Calculated volume per atom and formation energy for crystals that contain bismuth

The table below lists the volume per atom and formation energy of 15 crystals that contain bismuth, all calculated with LDA in CP2K.

```
crystal        structure  volume per atom (Å³)  formation energy (eV/atom)
GeBi4Te7           P-3m1                 31.79                     −0.1813
Bi2Te2Se            R-3m                 31.19                     −0.2655
Bi3SbTe3Se3           Pm                 29.65                     −0.2151
Bi2Sb2Te3Se3         R3m                 29.29                     −0.2358
BiSb3Te3S3            Cm                 27.21                     −0.2131
BiAsTe2S             R3m                 27.18                     −0.1777
Bi2Sb2Te2SeS3         Pm                 26.81                     −0.2152
BiPTe2S              R3m                 25.99                     −0.0755
GaBiTeSe2            R3m                 25.92                     −0.2715
YBiSe2S              R3m                 25.81                     −1.2049
GeBiSbSe4          I-4m2                 25.65                     −0.1322
InCuBi              I4mm                 21.70                      0.1977
Co2BiP             P-6m2                 14.68                     −0.0851
LaIn2BiO6         Pmn2_1                 13.63                     −2.1311
Al2BBiO6              C2                 11.63                     −2.5429
```

In this set, the volume per atom was largest for GeBi4Te7, with 31.79 Å³, and smallest for Al2BBiO6, with 11.63 Å³. Comparing the volume per atom with the formation energy gave no clear pattern for the crystals in the table.